The table below covers 9 crystals of three elements. For each one it gives the effective electron mass, elastic constant C44, formation energy and Poisson's ratio as I computed them with rVV10 in VASP.

```
crystal	structure	electron mass (mₑ)	C44 (GPa)	formation energy (eV/atom)	Poisson's ratio
BaSiO3	cubic perovskite	0.172	200.2	-2.673	0.2284
Ge4SeS3	R3m	0.347	31.2	-0.367	0.2610
WMoTe4	P-6m2	0.497	16.0	-0.068	0.2254
MoTeSe	P6_3mc	0.574	15.4	-0.357	0.2392
WMo3S8	P-6m2	0.681	14.4	-0.946	0.2408
Si2SeS3	P-3m1	0.384	9.5	-0.490	0.2406
MgAsSe3	R-3	0.587	9.0	-0.471	0.2641
MgSc2Se4	R-3m	1.927	5.7	-1.342	0.3818
GaBP2	P-6m2	0.358	5.6	0.446	0.2904
```

- I get the highest elastic constant C44 for BaSiO3, 200.2 GPa, and the lowest elastic constant C44 for GaBP2, 5.6 GPa.
- In general, the elastic constant C44 goes down as the Poisson's ratio goes up. Where the Poisson's ratio is higher, the elastic constant C44 tends to be lower.
- It doesn't hold for every pair. For Ge4SeS3 I get a Poisson's ratio of 0.2610 and an elastic constant C44 of 31.2 GPa, for MoTeSe a Poisson's ratio of 0.2392 and an elastic constant C44 of 15.4 GPa, so Ge4SeS3 has the higher Poisson's ratio but its elastic constant C44 is higher.
- With a Poisson's ratio of 0.2284 for BaSiO3 and 0.2254 for WMoTe4, the two are close, yet the elastic constant C44 comes out at 200.2 GPa and 16.0 GPa.